I run r2SCAN calculations in GPAW 26.7.0 for 14 crystals of space group Cm that contain oxygen, and the table shows the resulting band gaps. The column with the mean atomic mass needs no calculation beyond the formula.

```
crystal      mean atomic mass (u)  band gap (eV)
MgZnGe2O6                    33.1          1.070
Sc2Cd3SnO8                   48.1          1.510
Hf5SN5O                      84.2          0.000
Ti3VO8                       26.9          0.808
TiGeN2O                      32.9          2.474
BaCaZrNbO6                   45.8          0.000
ZrTiSnPb3O9                  68.2          3.017
HfIn2SiO7                    49.8          3.370
Ti2RuWO8                     42.4          0.251
MgCd2O3                      49.5          0.858
Ti2NbVO8                     30.6          0.514
Zr2HfNbO8                    48.5          0.000
Mg2Zn5CdO8                   38.5          1.329
MgZn4O5                      36.6          1.602
```

HfIn2SiO7 has a band gap of 3.370 eV and MgCd2O3 one of 0.858 eV, although their mean atomic mass is almost the same (49.8 u and 49.5 u). Between the mean atomic mass and the band gap, this table shows no clear relation. The mean band gap is 0.171 eV among the crystals that contain niobium (there are 3) and 1.481 eV among the others.